## Band gap and electron affinity of films that contain gallium

We calculated the band gap and electron affinity of 6 films that contain gallium with BLYP, running the calculations in VASP. The table gathers the results. Before these calculations, the crystal structures had been relaxed with a different method, PBEsol.

| crystal | crystal structure | film | band gap (eV) | electron affinity (eV) |
|---|---|---|---|---|
| Sc2GaN3(001) | I4/mmm | 19.7 Å | 0.31 | 2.9 |
| Al2GaN3(010) | Imm2 | 14.1 Å | 2.34 | 3.0 |
| LiGaS2(100) | Pna2_1 | 16.4 Å | 2.44 | 3.4 |
| GaAlN2(110) | P4/mmm | 10.3 Å | 0.63 | 3.4 |
| LiGaSeS(100) | Pmn2_1 | 9.7 Å | 1.94 | 3.6 |
| GaInTe2(11-20) | R-3m | 4.2 Å | 0.49 | 4.5 |

It is worth checking whether electron affinity and band gap are related. In this table they show no clear connection.